The table below gives the isotopically pure lattice thermal conductivity at 300 K, birefringence and linear thermal expansion coefficient at 300 K for 7 crystals of space group R-3c, all of them calculated with PBEsol in VASP 6.6.1.

```
crystal  lattice thermal conductivity at 300 K, single isotopes (W/(m K))  birefringence, extraordinary less ordinary index  linear thermal expansion at 300 K (×10⁻⁶/K)
LuBO3                                                                 7.9                                           -0.0933                                            2
ScBO3                                                                15.3                                           -0.0964                                            5
InBO3                                                                15.9                                           -0.1344                                            5
AlBO3                                                                42.5                                           -0.0810                                            5
Al2O3                                                                34.8                                           -0.0108                                            6
ZnCO3                                                                 5.3                                           -0.2553                                           11
AlF3                                                                 17.3                                            0.0000                                           20
```

Crystals with a higher birefringence tend to have a higher isotopically pure lattice thermal conductivity at 300 K as well, although the trend is not strict. I find a departure from this tendency in LuBO3 and InBO3. The birefringence is -0.0933 for LuBO3 and -0.1344 for InBO3, so it is higher for LuBO3, yet the isotopically pure lattice thermal conductivity at 300 K of LuBO3, 7.9 W/(m K), is lower than the 15.9 W/(m K) of InBO3. Of the crystals in the table, 3 contain aluminium. Their birefringence averages -0.0306, against -0.1449 for all others. At 0.0000, the birefringence of AlF3 is the highest in the table. The lowest birefringence, -0.2553, belongs to ZnCO3.